This table brings together 18 crystals that contain germanium and their band gap, mean nearest-neighbour distance and maximum zone-centre phonon frequency without LO shift. The numbers come from PBE calculations run in VASP.

| crystal | structure | band gap (eV) | mean nearest-neighbour distance (Å) | max. phonon at Γ, no LO shift (cm⁻¹) |
|---|---|---|---|---|
| GeSn | NiAs type | 0.00 | 2.9308 | 131.90 |
| Au2Ge2Te5 | P-3m1 | 0.00 | 2.9158 | 145.03 |
| La3AlGe | Pm-3m | 0.00 | 3.0987 | 201.11 |
| VCo2Ge | Heusler | 0.00 | 2.4983 | 232.64 |
| MnCo2Ge | Heusler | 0.00 | 2.4818 | 263.86 |
| NiPdSiGe | Pmn2_1 | 0.00 | 2.4083 | 327.23 |
| Ge2Se3S | C2 | 1.74 | 2.3301 | 346.59 |
| MgGeP2 | I-42d | 1.49 | 2.4041 | 371.98 |
| Sc3GaGe | Pm-3m | 0.00 | 2.7174 | 373.41 |
| Si3Ge4Sn | P-4m2 | 0.28 | 2.4654 | 380.98 |
| Si5Ge3 | P-43m | 0.53 | 2.3946 | 454.41 |
| RbKGeF6 | P3m1 | 5.77 | 2.0897 | 560.29 |
| HgGeAsN | P3m1 | 0.00 | 2.1297 | 628.19 |
| ZrTiGe2O6 | I4mm | 1.72 | 1.9607 | 840.50 |
| K4GeCS6 | P-62m | 1.57 | 2.3685 | 860.51 |
| Si2GeN4 | I-42d | 3.11 | 1.7685 | 905.36 |
| Li4GeCS6 | Cm | 1.27 | 2.0941 | 933.34 |
| Sc2SiGeO7 | Cm | 4.35 | 1.7643 | 1052.70 |

The mean nearest-neighbour distance and the maximum zone-centre phonon frequency without LO shift mostly pull in opposite directions here: a larger mean nearest-neighbour distance usually comes with a lower maximum zone-centre phonon frequency without LO shift. Sc3GaGe goes against this: its mean nearest-neighbour distance is larger than that of NiPdSiGe (2.7174 Å against 2.4083 Å), yet its maximum zone-centre phonon frequency without LO shift is higher (373.41 cm⁻¹ against 327.23 cm⁻¹). Comparing Si3Ge4Sn with Ge2Se3S gives a further exception. Although Si3Ge4Sn has the larger mean nearest-neighbour distance of the two (2.4654 Å versus 2.3301 Å), its maximum zone-centre phonon frequency without LO shift is higher: 380.98 cm⁻¹ for Si3Ge4Sn and 346.59 cm⁻¹ for Ge2Se3S.

In general, PBE underestimates band gaps compared with measurements.